The elastic constant C11, Young's modulus and elastic constant C13 of 6 crystals of space group P4/mmm that contain oxygen, calculated at the LDA level with GPAW, are listed in the table.

| crystal | C11 (GPa) | Young's modulus (GPa) | C13 (GPa) |
|---|---|---|---|
| Ca2ZrPbO6 | 256.26 | 188 | 80.52 |
| Sr2ZrPbO6 | 264.73 | 208 | 80.90 |
| Ba2ZrPbO6 | 271.18 | 222 | 84.68 |
| TaPbNO2 | 449.92 | 302 | 121.00 |
| CaTaNO2 | 491.46 | 322 | 98.53 |
| BaTaNO2 | 414.76 | 347 | 105.21 |

Crystals with a higher Young's modulus tend to show a higher elastic constant C13 as well. This tendency is not followed by CaTaNO2 and TaPbNO2. Although the Young's modulus of CaTaNO2 is higher (322 GPa against 302 GPa), its elastic constant C13 of 98.53 GPa is lower than the 121.00 GPa of TaPbNO2. The highest elastic constant C13 is found for TaPbNO2 (121.00 GPa), the lowest for Ca2ZrPbO6 (80.52 GPa).